Work function, mean nearest-neighbour distance and density of states near the Fermi level in a set of single layers

The table gives calculated work function, mean nearest-neighbour distance and density of states near the Fermi level for 6 single layers. The calculations were done in VASP 6.6.1 at the PBEsol level.

<table>
<tr><th>crystal</th><th>work function (eV)</th><th>mean nearest-neighbour distance (Å)</th><th>DOS within 0.2 eV of the Fermi level (states/eV per atom)</th></tr>
<tr><td>Re2MoS6</td><td>4.255</td><td>2.39</td><td>0.8</td></tr>
<tr><td>Nb2Se3S</td><td>5.659</td><td>2.51</td><td>0.8</td></tr>
<tr><td>V2CO2</td><td>5.323</td><td>1.81</td><td>0.8</td></tr>
<tr><td>NbMoSe2S2</td><td>5.747</td><td>2.46</td><td>0.7</td></tr>
<tr><td>TiSnTe4</td><td>5.087</td><td>2.78</td><td>0.5</td></tr>
<tr><td>SnTe5</td><td>4.908</td><td>2.94</td><td>0.5</td></tr>
</table>

The largest mean nearest-neighbour distance we found belongs to SnTe5, at 2.94 Å. The smallest belongs to V2CO2, at 1.81 Å. In general, the density of states near the Fermi level goes down as the mean nearest-neighbour distance goes up, although not in every case. This does not hold for Nb2Se3S and NbMoSe2S2, though: the mean nearest-neighbour distance of Nb2Se3S is larger (2.51 Å compared with 2.46 Å), yet its density of states near the Fermi level is higher than that of NbMoSe2S2 (0.8 states/eV per atom compared with 0.7 states/eV per atom).